**Density and volume per atom of crystals that contain gold**

The following table contains calculated density and volume per atom for 8 crystals that contain gold. All calculations used EAM and were run in LAMMPS.

| crystal | density (g/cm³) | volume per atom (Å³) |
|---|---|---|
| AgAuPt3 (P-1) | 19.2 | 15.4 |
| CoCu3Au2 (P2/m) | 13.2 | 13.5 |
| Au3Pt (P-6m2) | 19.7 | 16.6 |
| Au4Mo (C2/m) | 17.1 | 17.2 |
| Cu2AgAu (Pmm2) | 12.2 | 14.7 |
| AgAu2 (P-3m1) | 16.5 | 16.9 |
| Ti6AgAu (P4/mmm) | 6.8 | 18.0 |
| AuPd3 (I4/mmm) | 14.0 | 15.3 |

Ti6AgAu shows the largest volume per atom of all entries, 18.0 Å³. At the other end of the range lies CoCu3Au2, with 13.5 Å³. Within this set, the volume per atom shows no systematic dependence on the density. Density follows directly from the mean atomic mass and the volume per atom: dividing the former (in u) by the latter (in Å³) and multiplying by 1.6605 yields g/cm³.